## Table of electron affinity and band gap for films that contain tellurium

For each of 10 films that contain tellurium, the table gives electron affinity and band gap. Values are results of PBEsol calculations carried out with the unnamed plane-wave code.

| crystal | crystal structure | film | electron affinity (eV) | band gap (eV) |
|---|---|---|---|---|
| MgZnHgTe3(11-20) | P3m1 | 11.2 Å | 4.0 | 1.248 |
| GeSnSb2Te5(010) | Cm | 12.2 Å | 4.0 | 0.489 |
| Mg2CdHgTe4(11-20) | P3m1 | 4.6 Å | 3.3 | 2.256 |
| Zn4HgTe2Se3(11-20) | R3m | 8.3 Å | 3.9 | 1.391 |
| MgCd3Te4(11-20) | R3m | 4.6 Å | 3.3 | 2.183 |
| Hg2TeSe(11-20) | P3m1 | 4.5 Å | 3.8 | 1.502 |
| ZnBe2CdTe3Se(010) | Cm | 10.3 Å | 3.6 | 1.911 |
| Al2TeC(11-20) | R3m | 12.7 Å | 4.1 | 0.390 |
| MgAg2GeTe4(100) | I-42m | 12.7 Å | 5.0 | 0.425 |
| MgZn4Te5(11-20) | R3m | 8.7 Å | 3.4 | 1.939 |

The 3 crystals that contain cadmium have a mean electron affinity of 3.4 eV. For the others the mean is 4.0 eV. In general, the electron affinity is smaller where the band gap is larger. The relation is a tendency, not a rule. MgAg2GeTe4(100) and Al2TeC(11-20) do not follow this tendency. MgAg2GeTe4(100) has the larger band gap (0.425 eV against 0.390 eV), but its electron affinity (5.0 eV) is larger than that of Al2TeC(11-20) (4.1 eV).